### Computed transverse speed of sound, longitudinal speed of sound and volume per atom for crystals of space group C2/m

Calculations with SevenNet-0+D3(BJ) in SevenNet give the transverse speed of sound, longitudinal speed of sound and volume per atom of 14 crystals of space group C2/m, collected in the table.

\begin{tabular}{lrrr}
\hline
crystal & transverse speed of sound (km/s) & longitudinal speed of sound (km/s) & volume per atom (Å³) \\
\hline
Ba2LaNbO6 & 2.525 & 5.30 & 16.36 \\
YIn2Cu3O6 & 1.912 & 5.16 & 14.39 \\
HfNbO4 & 2.459 & 5.88 & 14.06 \\
Sr2CdTeO6 & 2.305 & 5.08 & 13.96 \\
Sr2HfSnO6 & 3.195 & 5.97 & 13.59 \\
ScInCu2O4 & 2.342 & 5.61 & 13.35 \\
LuGaO3 & 2.668 & 5.22 & 12.92 \\
ZnSnO3 & 3.056 & 5.52 & 12.90 \\
Sr2ZnTeO6 & 2.441 & 5.30 & 12.73 \\
TaGaO4 & 2.940 & 6.06 & 12.69 \\
Zr2HfSiO8 & 3.781 & 7.23 & 11.59 \\
Zn2GeSnO6 & 3.232 & 5.80 & 11.56 \\
Sc3AlIn2N6 & 3.978 & 7.48 & 11.19 \\
HfSiGe2O8 & 4.237 & 7.50 & 9.80 \\
\hline
\end{tabular}

A higher transverse speed of sound mostly goes with a smaller volume per atom. Compared with Sr2ZnTeO6, Sr2HfSnO6 has a higher transverse speed of sound, 3.195 km/s against 2.441 km/s, and nevertheless a larger volume per atom, 13.59 Å³ against 12.73 Å³. Among these crystals, the volume per atom of Ba2LaNbO6 is largest, at 16.36 Å³. That of HfSiGe2O8 is smallest, at 9.80 Å³.